Table of elastic constant C33 and Debye temperature: crystals of three elements

For 13 crystals of three elements, the elastic constant C33 and Debye temperature given here were computed at the EAM level using LAMMPS.

\begin{tabular}{lrrr}
\hline
crystal & structure & C33 (GPa) & elastic Debye temperature (K) \\
\hline
ZrCu2Pd & P4/mmm & 151.4 & 267 \\
Fe3Pd4Pt & P4/mmm & 234.3 & 316 \\
FeCoNi2 & P-3m1 & 318.2 & 406 \\
CoNiPt2 & I-4m2 & 279.9 & 273 \\
FeCo2Pd & P-6m2 & 260.9 & 334 \\
Fe2CoPd & I4/mmm & 189.4 & 326 \\
Fe2PdPt & P4/mmm & 199.3 & 293 \\
Co6NiAg & P-6m2 & 296.9 & 360 \\
Co3Ni2Pd & P3m1 & 308.4 & 383 \\
Fe2Co3Pt & P-3m1 & 395.4 & 388 \\
CoNi2Pd & P3m1 & 245.4 & 349 \\
Fe2NiPt & P4/mmm & 212.9 & 266 \\
Zr2FeCu3 & R-3m & 238.3 & 385 \\
\hline
\end{tabular}

The Debye temperature is highest for FeCoNi2 and lowest for Fe2NiPt, with values of 406 K and 266 K respectively. A higher elastic constant C33 usually goes with a higher Debye temperature in this table. The trend does not hold for CoNiPt2 and Fe2CoPd. Although the elastic constant C33 of CoNiPt2 is higher (279.9 GPa compared with 189.4 GPa), its Debye temperature of 273 K is lower than the 326 K of Fe2CoPd.